Band gap and effective electron mass of crystals of space group C2/m that contain oxygen

Using SIESTA with PBE, we computed the band gap and effective electron mass of 11 crystals of space group C2/m that contain oxygen. The table summarizes the results. Geometries were relaxed with PBEsol before the runs reported here. No calculation is needed for the mean atomic mass, which the formula fixes.

| crystal | band gap (eV) | electron mass (mₑ) | mean atomic mass (u) |
|---|---|---|---|
| ZnSnO3 | 1.761 | 0.252 | 46 |
| SiGe3O8 | 1.954 | 0.283 | 31 |
| Al2Ga2GeO8 | 2.959 | 0.337 | 30 |
| GeSnO4 | 2.180 | 0.423 | 43 |
| Li2AlGaO4 | 4.794 | 0.465 | 22 |
| La4GaAgO8 | 1.617 | 0.538 | 62 |
| SnSiO4 | 2.707 | 0.603 | 35 |
| ZnAl4SnO8 | 0.404 | 0.606 | 30 |
| MgAl4SnO8 | 0.507 | 0.622 | 27 |
| Hf3SiO8 | 2.688 | 0.684 | 58 |
| LiLa4GaO8 | 2.795 | 0.929 | 54 |

Comparing band gap with mean atomic mass across the table reveals no clear pattern. For the 4 crystals that contain gallium, the mean band gap is 3.041 eV, compared with 1.743 eV for all other entries. SnSiO4 and Hf3SiO8 have nearly the same band gap (2.707 eV and 2.688 eV) but clearly different mean atomic masses (35 u and 58 u).

As with all such calculations, it remains open whether all of these crystals can be made. Several exist only on paper.